## Minimum direct gap, density, effective hole mass and volume per atom in crystals that contain bismuth, calculated values

HSE06 calculations in VASP supply the minimum direct gap, density, effective hole mass and volume per atom for the 17 crystals that contain bismuth of this table.

```
crystal         structure  minimum direct gap (eV)  density (g/cm³)  hole mass (mₑ)  volume per atom (Å³)
Ba4BiPSe             I4mm                      0.8             4.69           0.626                 43.87
Ba4BiPS              I4mm                      1.1             4.69           0.684                 41.58
Ba4BiPO              I4mm                      1.1             5.47           0.314                 34.93
Ba2Ca2BiAsS          I4mm                      1.0             4.63           0.286                 34.34
CsNa2Bi           Heusler                      0.6             4.70           0.135                 34.25
Ba2Ca2BiPS           I4mm                      1.0             4.41           0.299                 33.72
Cs2AgBiCl6          Fm-3m                      3.9             4.09           0.456                 32.30
MgSnBiP        I2_12_12_1                      0.5             5.26           0.116                 30.21
ZnSiBiSb       I2_12_12_1                      0.4             6.10           0.061                 28.88
NaBeBi           P6_3/mmc                      1.3             5.40           0.191                 24.70
NbRuBi       half-Heusler                      2.2            11.07           0.588                 20.16
SrBi2O6             P-31m                      3.0             6.94           4.484                 15.99
Ba2BiSbO6             R-3                      4.0             7.45           0.683                 15.63
Ba2BiAsO6           Fm-3m                      4.0             7.56           0.620                 14.38
Ba2BiPO6            Fm-3m                      4.5             7.56           1.078                 13.42
GaBiTeO6             P312                      3.8             7.23           0.559                 12.82
Ge2Bi2O7            Fd-3m                      4.5             8.61           2.574                 11.84
```

As a rule, the minimum direct gap is larger where the effective hole mass is larger, with some exceptions. Ba4BiPS has a larger effective hole mass than Cs2AgBiCl6 (0.684 mₑ against 0.456 mₑ). Its minimum direct gap, at 1.1 eV, is nevertheless smaller than the 3.9 eV of Cs2AgBiCl6. Likewise, Ba4BiPSe does not follow the tendency relative to NaBeBi. Its effective hole mass is larger (0.626 mₑ against 0.191 mₑ), and its minimum direct gap is nevertheless smaller (0.8 eV against 1.3 eV). The effective hole mass ranges from 0.061 mₑ for ZnSiBiSb to 4.484 mₑ for SrBi2O6. Whether each of these crystals can be made is not settled by such calculations. Some of them exist only on paper.